The unnamed code was used with r2SCAN to calculate the maximum shift of a host atom and maximum gap near the Fermi level of 17 point defects in crystals that contain mercury. The table gives the results.

| crystal | crystal structure | defect | max. shift of a host atom (Å) | max. gap near the Fermi level (eV) |
|---|---|---|---|---|
| Cd3Hg2Se2S3 | R3m | Hg-on-Se antisite (next to 4 Hg), cell of 40 atoms | 0.56 | 0.688 |
| MgCd2Hg3S6 | Cm | O interstitial, cell of 37 atoms | 0.54 | 0.589 |
| Ag2HgSiTe2Se2 | C2 | Cu interstitial, cell of 33 atoms | 0.95 | 0.378 |
| GaCuHg2Te4 | I-4 | Te vacancy, cell of 31 atoms | 1.71 | 0.389 |
| ZnHg2Te3 | C2 | Zn-on-Te antisite (2-fold site), cell of 24 atoms | 0.41 | 0.694 |
| Cd3Hg3Te5S | Cm | Te-on-Hg antisite (site 1 of 3), cell of 36 atoms | 0.59 | 0.432 |
| ZnHgO2 | P3m1 | O vacancy (1-fold site), cell of 35 atoms | 0.46 | 0.653 |
| Cd3HgTe2SeS | Cm | Se vacancy, cell of 31 atoms | 2.10 | 0.996 |
| Zn3CdHg3Te7 | R3m | Hg-on-Zn antisite (site 3 of 3), cell of 42 atoms | 0.15 | 0.296 |
| CsHgF3 | P4/mmm | F vacancy (site 1 of 2), +2% biaxial strain in the (001) plane, cell of 29 atoms | 0.31 | 1.020 |
| HgCdTe2 | Cm | Te vacancy (site 6 of 6), cell of 35 atoms | 2.36 | 0.716 |
| Zn2CdHg3Se3S3 | P31m | S vacancy (next to 1 Cd and 3 Hg), cell of 35 atoms | 0.80 | 1.057 |
| CdHgSeS | P3m1 | Se-on-Hg antisite, cell of 36 atoms | 0.12 | 0.412 |
| Zn2CdHgS4 | Cm | Hg-on-Cd antisite, +1% biaxial strain in the (10-10) plane, cell of 32 atoms | 0.05 | 1.095 |
| ZnCd3HgSe5 | Cm | Se vacancy (site 6 of 6), cell of 39 atoms | 0.94 | 1.323 |
| CdHg2Se3 | P3m1 | Hg-on-Se antisite (next to 4 Hg), cell of 24 atoms | 0.59 | 0.386 |
| ZnCdHg2Te4 | I-4 | Zn-on-Hg antisite (site 2 of 2), cell of 32 atoms | 0.15 | 0.491 |

No clear trend links the maximum shift of a host atom to the maximum gap near the Fermi level in these crystals. In maximum shift of a host atom, the Te vacancy in HgCdTe2 leads the table with 2.36 Å. The Hg-on-Cd antisite in Zn2CdHgS4 comes last with 0.05 Å.